Lattice parameter a and density of crystals of space group P4/nmm

Here we compare 8 crystals of space group P4/nmm by their lattice parameter a and density. All values come from calculations with revPBE+D3(BJ) in CP2K.

```
crystal   a (Å)  density (g/cm³)
BiIO       4.02            8.133
SrAg2As2   4.33            7.084
SnO        3.87            6.371
ZnSe       4.08            5.882
SrSbSe2F   4.09            5.426
CsLiBr2    5.18            3.706
CsLiBrCl   5.11            3.352
CsLiCl2    4.92            3.030
```

As a rule, the density is lower where the lattice parameter a is larger. The tendency does not hold for SrAg2As2 and ZnSe. Although SrAg2As2 has a larger lattice parameter a (4.33 Å against 4.08 Å), its density is higher than that of ZnSe (7.084 g/cm³ against 5.882 g/cm³). Compare CsLiBr2 with CsLiCl2 as well. Here the larger lattice parameter a belongs to CsLiBr2 (5.18 Å, while CsLiCl2 has 4.92 Å), and still CsLiBr2 shows a higher density, namely 3.706 g/cm³ against 3.030 g/cm³. The lattice parameter a ranges from 3.87 Å for SnO to 5.18 Å for CsLiBr2. On average, the lattice parameter a is 5.07 Å for the 3 crystals that contain caesium and 4.08 Å for the rest.